Below are volume per atom, Young's modulus and bulk modulus of 15 crystals of three elements. None of the values is measured. They were computed in SevenNet with SevenNet-0.

| crystal | structure | volume per atom (Å³) | Young's modulus (GPa) | bulk modulus (GPa) |
|---|---|---|---|---|
| MnCdSe2 | I-42d | 27.82 | 39 | 53 |
| In6P5N | C222 | 24.35 | 61 | 58 |
| YScTe2 | R-3m | 27.50 | 56 | 58 |
| AlGa2As3 | C222 | 23.69 | 75 | 61 |
| AlCoRh2 | P-3m1 | 13.13 | 73 | 103 |
| Ti2Al3Cu | Cm | 15.29 | 74 | 110 |
| V3MoO8 | Cm | 12.69 | 86 | 117 |
| Al2CoCu | Pmc2_1 | 12.67 | 103 | 129 |
| BaZrN2 | R-3m | 16.27 | 185 | 134 |
| Fe2CoPt | Pmmm | 12.30 | 138 | 147 |
| Ti3TaO8 | C222 | 12.19 | 110 | 157 |
| TaSi4C5 | R3m | 11.14 | 251 | 203 |
| ScZrC2 | R-3m | 13.20 | 299 | 205 |
| MnFeB2 | Pmc2_1 | 8.19 | 236 | 241 |
| WSiC2 | Cm | 11.48 | 147 | 254 |

No crystal here exceeds MnCdSe2 in volume per atom, at 27.82 Å³. None falls below MnFeB2, at 8.19 Å³. The volume per atom and the bulk modulus tend to move in opposite directions. Crystals with a larger volume per atom mostly have a lower bulk modulus. Compare BaZrN2 with AlCoRh2. The volume per atom of BaZrN2 is larger, at 16.27 Å³ against 13.13 Å³. The bulk modulus of BaZrN2 is higher, at 134 GPa against 103 GPa. This breaks the trend. Another departure involves ScZrC2 and Al2CoCu. With 13.20 Å³, ScZrC2 exceeds the 12.67 Å³ of Al2CoCu in volume per atom. The bulk modulus of ScZrC2 still does not follow. At 205 GPa, it is higher than the 129 GPa of Al2CoCu. By volume per atom, AlCoRh2 and ScZrC2 are almost equal, at 13.13 Å³ and 13.20 Å³. By bulk modulus, they are not, at 103 GPa and 205 GPa.